## Table of formation energy and elastic constant C11 for crystals of space group R3m

For 8 crystals of space group R3m we calculated formation energy and elastic constant C11 with PET-OMat-S, using UPET, and collected the results in the table.

| crystal | formation energy (eV/atom) | C11 (GPa) |
|---|---|---|
| SiGePb2 | 0.355 | 80 |
| KVS2 | -1.006 | 71 |
| Al3CoN | -0.162 | 136 |
| HgZnTe2 | -0.296 | 61 |
| ZrHf6C4N3 | -1.380 | 451 |
| GeSnN2 | 0.106 | 204 |
| Nb2W2Mo3 | 0.341 | 295 |
| CoCu2Pt2 | -0.056 | 332 |

The formation energies do not follow the elastic constants C11 in any recognisable pattern. For the formation energy, the two ends of the table are ZrHf6C4N3 at -1.380 eV/atom and SiGePb2 at 0.355 eV/atom.